We calculated the maximum atomic spin moment and formation energy of 12 crystals of space group P6_3/mmc. The method was PBE, and the program was VASP. Note one point about the mean atomic mass. It is taken from the formula, not calculated.

```
crystal     mean atomic mass (u)  max. spin moment of an atom (μB)  formation energy (eV/atom)
BaFe9As2P3                 58.85                              1.65                      -0.417
BaCo9As3P2                 63.63                              0.00                      -0.397
Hf4Fe5Ni3                  97.44                              1.73                      -0.376
V2Pd3Sb4                  100.91                              0.73                      -0.303
Cr3BeAl9                   31.37                              0.00                      -0.147
Al7Cd3Co3                  54.07                              0.26                      -0.134
Mn2GaCu3                   61.71                              3.69                       0.004
Zr9Cr4Fe                   77.49                              0.88                       0.017
Sc9CoW4                    85.64                              0.00                       0.054
Mg2Cd3Co2                  71.96                              1.54                       0.102
Cr3Rh2Sn2                  85.60                              2.75                       0.157
Cd4Co6B                    74.00                              1.15                       0.168
```

- The formation energy ranges from -0.417 eV/atom for BaFe9As2P3 to 0.168 eV/atom for Cd4Co6B.
- For these crystals, the formation energy and the mean atomic mass do not seem to be related.
- Split the table in two. The 3 crystals that contain iron have a mean formation energy of -0.259 eV/atom. The remaining ones average -0.055 eV/atom.